# Calculated Poisson's ratio, Young's modulus and Debye temperature of crystals that contain nitrogen

For each of 14 crystals that contain nitrogen, the table gives Poisson's ratio, Young's modulus and Debye temperature. The values come from calculations with MACE-MPA-0, carried out in MACE 0.3.16.

| crystal | structure | Poisson's ratio | Young's modulus (GPa) | elastic Debye temperature (K) |
|---|---|---|---|---|
| TiTaWN3 | P-62c | 0.384 | 218.1 | 393.6 |
| Al5GaP3N3 | Cm | 0.324 | 114.8 | 503.4 |
| YSc2In2N5 | R-3m | 0.253 | 235.0 | 548.9 |
| GaN | rock salt | 0.264 | 286.9 | 617.8 |
| HfSi3Ge2N8 | Pm | 0.350 | 154.2 | 488.7 |
| SrAsNO2 | P4/mmm | 0.204 | 250.3 | 608.5 |
| Sc3SN2 | Immm | 0.208 | 253.0 | 705.3 |
| TiNbN2 | Fd-3m | 0.306 | 335.1 | 663.0 |
| Y4Sc2AlInN8 | P1 | 0.231 | 237.6 | 585.2 |
| Ta4Cr2N3 | C2/m | 0.321 | 212.2 | 357.7 |
| ZrW5N6 | C2/m | 0.378 | 247.5 | 385.8 |
| Nb3WC2N2 | Pm | 0.339 | 325.5 | 531.5 |
| AlIn3N4 | P-43m | 0.309 | 152.7 | 421.6 |
| Nb4CN3 | Cm | 0.329 | 364.1 | 620.7 |

The table shows a tendency for the Young's modulus to be higher in crystals whose Debye temperature is higher. An exception is Al5GaP3N3: its Debye temperature is higher than that of ZrW5N6 (503.4 K against 385.8 K), but its Young's modulus is lower (114.8 GPa against 247.5 GPa). Mean Young's modulus: 341.6 GPa for the 3 crystals that contain niobium, 214.8 GPa for the rest. Across the table, the Young's modulus ranges from 114.8 GPa for Al5GaP3N3 to 364.1 GPa for Nb4CN3.